# Point defects in crystals that contain silicon and their maximum gap near the Fermi level, distance to the site's neighbours and change in volume per atom

For 15 point defects in crystals that contain silicon we calculated the maximum gap near the Fermi level, distance to the site's neighbours and change in volume per atom with PBEsol in VASP, and the table collects those values.

| crystal | crystal structure | defect | max. gap near the Fermi level (eV) | mean distance to neighbours (Å) | change in volume (%) |
|---|---|---|---|---|---|
| Si | diamond | Ga-doped, cell of 54 atoms | 0.37 | 2.37 | 0.223 |
| SiGe3O8 | P2/m | 12.5% Cl | 0.38 | 2.56 | 27.711 |
| SiGeSn2O8 | Cmmm | Bi-doped, cell of 24 atoms | 0.59 | 2.16 | 3.608 |
| CsRbSiAs2 | Ima2 | Sn-doped, cell of 30 atoms | 0.59 | 2.61 | 2.378 |
| Mg2SiGeN4 | P2_1 | Fe-doped, cell of 32 atoms | 0.64 | 1.87 | 1.247 |
| TiSiC2 | P3m1 | Ta-doped, cell of 36 atoms | 0.64 | 2.02 | 0.525 |
| Si7SnC8 | R3m | 4.17% B | 0.86 | 1.95 | 0.738 |
| SiC | R3m | 20% N | 0.98 | 1.87 | -1.405 |
| Si7Ge5N16 | P1 | Ce-doped, cell of 28 atoms | 1.50 | 2.17 | 3.724 |
| Hf2SiSnO8 | I-4m2 | Bi-doped, cell of 24 atoms | 1.75 | 2.15 | 3.163 |
| Si2GeO6 | C2 | 4.17% N | 3.11 | 1.77 | 0.327 |
| SiGeO4 | C222_1 | Bi-doped, cell of 24 atoms | 3.17 | 2.11 | 7.516 |
| Li2SiO3 | Cmc2_1 | In-doped, cell of 36 atoms | 3.89 | 2.04 | 3.948 |
| Si3N4 | P6_3/m | 4.17% O | 4.20 | 1.81 | 0.577 |
| BaAl2Si2O8 | P-3 | Ge-doped, cell of 39 atoms | 4.72 | 1.75 | 1.101 |

For maximum gap near the Fermi level, the two ends are Ge-doped BaAl2Si2O8 at 4.72 eV and Ga-doped Si at 0.37 eV. If you sort by distance to the site's neighbours, the maximum gap near the Fermi level mostly goes down, so a larger distance to the site's neighbours tends to come with a smaller maximum gap near the Fermi level. Not every crystal fits, though. Bi-doped Hf2SiSnO8 has a distance to the site's neighbours of 2.15 Å against 1.87 Å for Fe-doped Mg2SiGeN4, but its maximum gap near the Fermi level, at 1.75 eV, is larger than the 0.64 eV of Fe-doped Mg2SiGeN4. If you look at Ta-doped TiSiC2 and In-doped Li2SiO3, the distance to the site's neighbours is close, 2.02 Å versus 2.04 Å, but the maximum gap near the Fermi level is 0.64 eV versus 3.89 eV, which is a clear difference.